Crystals of space group R3m, calculated density, maximum zone-centre phonon frequency without LO shift and band gap

Calculated values (PBE, GPAW) of the density, maximum zone-centre phonon frequency without LO shift and band gap for 11 crystals of space group R3m follow.

| crystal | density (g/cm³) | max. phonon at Γ, no LO shift (cm⁻¹) | band gap (eV) |
|---|---|---|---|
| BeGeAs2 | 4.71 | 507.8 | 0.000 |
| NaAgBrCl | 4.19 | 155.9 | 2.206 |
| K2ReBr3Cl3 | 3.65 | 312.3 | 1.018 |
| InCuSeS | 5.11 | 317.9 | 0.000 |
| AlGaBiAs | 5.55 | 332.9 | 0.000 |
| GeSnSe2 | 5.65 | 173.9 | 0.318 |
| Ga2CS | 4.51 | 618.1 | 0.944 |
| In2CS | 5.30 | 507.5 | 0.000 |
| BaCO3 | 4.16 | 1374.8 | 4.448 |
| CdHgS2 | 5.91 | 275.7 | 0.189 |
| HfSiC2 | 7.16 | 763.9 | 1.254 |

Here maximum zone-centre phonon frequency without LO shift and band gap vary without a clear connection. Of all entries, BaCO3 has the highest maximum zone-centre phonon frequency without LO shift, at 1374.8 cm⁻¹, and NaAgBrCl the lowest, at 155.9 cm⁻¹. Band gaps from PBE are usually smaller than measured ones. Calculations with PBE usually overestimate volumes slightly. The densities are therefore slightly too low. The list may include crystals that cannot be made. Such calculations do not decide this, and some entries exist only on paper.